### Calculated mean nearest-neighbour distances of crystals that contain titanium

Table contents: mean nearest-neighbour distances of 10 crystals that contain titanium, from PET-OMat-S+D3(BJ) calculations performed with UPET 0.3.1. Unlike the other columns, the mean atomic mass follows from the chemical formula rather than from calculation.

```
crystal      structure  mean atomic mass (u)  mean nearest-neighbour distance (Å)
Ti2Sn3Se5S5         Cm                  67.1                               2.5397
TiSnSe2S2         P3m1                  64.8                               2.5490
HfTiS4            P2/m                  59.1                               2.4508
Ba2TiSnO6       P4/mmm                  53.7                               2.1839
TiPBr             P3m1                  52.9                               2.4859
TiBrN             Pmmn                  47.3                               2.2000
TiWO5             I4mm                  44.5                               1.8721
HfTi2VO8            Cm                  37.8                               1.8767
TiO2              Pbcn                  26.6                               1.8738
Mg2TiO4         spinel                  22.9                               1.9146
```

In most cases the mean nearest-neighbour distance is larger where the mean atomic mass is higher. Compared with Mg2TiO4, TiWO5 has a higher mean atomic mass (44.5 u against 22.9 u), while its mean nearest-neighbour distance is smaller (1.8721 Å against 1.9146 Å). TiSnSe2S2 has the largest mean nearest-neighbour distance in the table (2.5490 Å), and TiWO5 has the smallest mean nearest-neighbour distance (1.8721 Å).